**Fermi velocities of crystals of space group P4/mmm**

We calculated the Fermi velocities of 9 crystals of space group P4/mmm with LDA (VWN), using FLEUR, and the results are collected in the following table. These calculations were performed on structures relaxed earlier with PBEsol. Unlike the other columns, the mean atomic mass is determined by the formula alone and is not a result of the calculations.

| crystal | mean Fermi velocity (×10⁵ m/s) | mean atomic mass (u) |
|---|---|---|
| CoPt | 3.83 | 127.0 |
| Mn2FeCo | 2.11 | 56.2 |
| LaMnAg2 | 3.94 | 102.4 |
| LaMnCu2 | 4.02 | 80.2 |
| LaMnAu2 | 4.25 | 146.9 |
| TiNbN2 | 8.38 | 42.2 |
| LiLaAg2 | 5.17 | 90.4 |
| NiCu | 2.98 | 61.1 |
| TaAl | 5.67 | 104.0 |

In the present data, the mean atomic mass gives no reliable indication of the Fermi velocity. The series LaMnCu2 4.02 ×10⁵ m/s, LaMnAg2 3.94 ×10⁵ m/s, LaMnAu2 4.25 ×10⁵ m/s shows no monotonic trend in the Fermi velocity down the group. The 4 crystals that contain manganese have a mean Fermi velocity of 3.58 ×10⁵ m/s, compared with 5.21 ×10⁵ m/s for the remainder. The highest Fermi velocity in the table is that of TiNbN2, at 8.38 ×10⁵ m/s, whereas Mn2FeCo, at 2.11 ×10⁵ m/s, has the lowest.